**Volume per atom and maximum zone-centre phonon frequency without LO shift, calculated for crystals that contain platinum**

The table lists the volume per atom and maximum zone-centre phonon frequency without LO shift of 8 crystals that contain platinum, calculated with PET-OMAD-S in UPET 0.3.1.

| crystal | structure | volume per atom (Å³) | max. phonon at Γ, no LO shift (cm⁻¹) |
|---|---|---|---|
| Pt2Sb3 | P6_3/mmc | 22.320 | 158.47 |
| In2PdPt | C2/m | 17.768 | 193.51 |
| PtRuW2 | Pmm2 | 14.769 | 203.11 |
| Zn2PdPt | Cmcm | 13.819 | 217.70 |
| TiCu2Pt | Heusler | 13.193 | 245.47 |
| HfPtSi | Pnma | 15.783 | 381.21 |
| PdPtSi2 | P2_1/m | 14.713 | 391.93 |
| Li2AlPt | F-43m | 13.441 | 441.08 |

Where the maximum zone-centre phonon frequency without LO shift is higher, the volume per atom is mostly smaller. Compare HfPtSi with Zn2PdPt: the maximum zone-centre phonon frequency without LO shift is 381.21 cm⁻¹ against 217.70 cm⁻¹, so higher for HfPtSi, while the volume per atom of HfPtSi is larger, 15.783 Å³ against 13.819 Å³.

Another exception is PdPtSi2. Although it has a higher maximum zone-centre phonon frequency without LO shift than TiCu2Pt (391.93 cm⁻¹ compared with 245.47 cm⁻¹), its volume per atom of 14.713 Å³ is larger than the 13.193 Å³ found for TiCu2Pt. Of all the entries, Pt2Sb3 has the largest volume per atom, at 22.320 Å³. The smallest volume per atom, 13.193 Å³, is found for TiCu2Pt.